Electron affinity, band gap and ionisation energy, sheets that contain sulfur

Calculated electron affinity, band gap and ionisation energy of 13 sheets that contain sulfur. Method PBE0@PBE, program GPAW 26.7.0. Structures were relaxed beforehand with r2SCAN+D3(BJ).

```
crystal             form  electron affinity (eV)  band gap (eV)  ionisation energy (eV)
Pd3P2S8         2 layers                   4.146          3.572                    7.72
GaS             2 layers                   3.274          3.501                    6.78
W3MoS8      single layer                   3.324          3.069                    6.39
WMoS4       single layer                   3.440          2.981                    6.42
HfS2        single layer                   4.381          2.897                    7.28
InS             2 layers                   4.097          2.821                    6.92
GeSn3S8         2 layers                   4.849          2.701                    7.55
Zr2PtSnS8       2 layers                   4.785          2.603                    7.39
ZrSn3S8         2 layers                   5.125          2.470                    7.59
Hf2SeS3         3 layers                   4.453          2.422                    6.87
SnSeS       single layer                   4.630          2.413                    7.04
WSeS            4 layers                   2.972          2.087                    5.06
Bi2Sb2Te5S      2 layers                   4.096          1.324                    5.42
```

Electron affinity and ionisation energy tend to rise together in this table. Against the trend, Zr2PtSnS8 has a larger electron affinity than Pd3P2S8, 4.785 eV against 4.146 eV, while its ionisation energy of 7.39 eV is lower than the 7.72 eV of Pd3P2S8. Pd3P2S8 tops the table in ionisation energy with 7.72 eV, and WSeS comes last with 5.06 eV. For InS and Bi2Sb2Te5S, electron affinity is nearly equal at 4.097 eV and 4.096 eV, yet ionisation energy is 6.92 eV and 5.42 eV. Averaged over the 3 crystals that contain tungsten, ionisation energy is 5.96 eV. The remaining crystals average 7.06 eV.